Ionisation energy and mean nearest-neighbour distance of films that contain tin

For 17 films that contain tin, I ran PBEsol calculations in the unnamed plane-wave code and collected the ionisation energy and mean nearest-neighbour distance in the table below.

| crystal | crystal structure | film | ionisation energy (eV) | mean nearest-neighbour distance (Å) |
|---|---|---|---|---|
| Ge2SnO6(001) | C2/c | 10.6 Å | 7.226 | 1.801 |
| CdSnSb2(11-20) | R3m | 9.3 Å | 4.564 | 2.775 |
| GeSnSb2Te5(010) | Cm | 6.1 Å | 4.405 | 2.776 |
| PtSnTe4(100) | C2/m | 5.5 Å | 4.960 | 2.750 |
| SnSiO4(100) | I-4 | 10.5 Å | 7.994 | 1.694 |
| ZnSnF6(10-10) | R-3 | 7.6 Å | 8.516 | 1.933 |
| ThPdSn(110) | half-Heusler | 9.5 Å | 3.468 | 2.784 |
| Ag2SnTe2Se(010) | Cmc2_1 | 20.1 Å | 4.806 | 2.646 |
| Sn3Te2Se(10-10) | P-3m1 | 7.6 Å | 4.848 | 2.875 |
| Ge2SnTe2Se(010) | Cm | 6.3 Å | 4.668 | 2.652 |
| CaSnO3(10-11) | R-3 | 18.2 Å | 5.097 | 2.083 |
| SnPb2Se3(11-20) | P-3m1 | 4.3 Å | 4.629 | 2.773 |
| Mg2SnS3(010) | Immm | 5.5 Å | 4.890 | 2.530 |
| Ca2SnO4(100) | Pbam | 8.6 Å | 5.631 | 2.123 |
| Ag2SnSeS2(100) | Cmc2_1 | 18.3 Å | 5.243 | 2.437 |
| SnO2(0001) | P3_221 | 14.6 Å | 7.396 | 1.947 |
| Ge4Sn2Te3Se3(010) | Cm | 6.3 Å | 4.746 | 2.639 |

The ionisation energy and the mean nearest-neighbour distance tend to move in opposite directions in this table. Sn3Te2Se(10-10) and SnPb2Se3(11-20) go against this: the ionisation energy of Sn3Te2Se(10-10) is higher (4.848 eV against 4.629 eV), yet its mean nearest-neighbour distance is larger (2.875 Å against 2.773 Å). The extremes of the mean nearest-neighbour distance are Sn3Te2Se(10-10) at 2.875 Å and SnSiO4(100) at 1.694 Å.